## A computational survey of lattice parameters a in crystals with the Heusler structure

Calculated values of the lattice parameters a are presented for 14 crystals with the Heusler structure. The calculations were carried out with MACE 0.3.16 at the MACE-MPA-0 level. The column for mean atomic mass is taken from the formula and is not a result of the calculations.

```
crystal  mean atomic mass (u)  a (Å)
CrBe2Co                    32   5.33
LiAl2Pd                    42   6.10
FeCo2Si                    50   5.62
Al2NiRu                    53   5.89
LiAlAg2                    62   6.34
Li2DyIn                    73   6.85
AlCu2W                     84   5.99
LiIn2Rh                    85   6.53
LiGa2Au                    86   6.42
FeRu2Sn                    94   6.24
FePd2Ir                   115   6.21
TaNbMo2                   116   6.47
Ba2AgSb                   126   8.43
Cd2RhW                    128   6.55
```

Values of the lattice parameter a range from 5.33 Å for CrBe2Co to 8.43 Å for Ba2AgSb. In broad terms, the lattice parameter a tends to be larger where the mean atomic mass is higher. Comparing FePd2Ir with Li2DyIn illustrates a departure from the trend. With a mean atomic mass of 115 u against 73 u, FePd2Ir might be expected to follow the pattern, yet its lattice parameter a of 6.21 Å is smaller than the 6.85 Å found for Li2DyIn. Ba2AgSb and Cd2RhW have nearly the same mean atomic mass (126 u and 128 u) but clearly different values of the lattice parameter a (8.43 Å and 6.55 Å).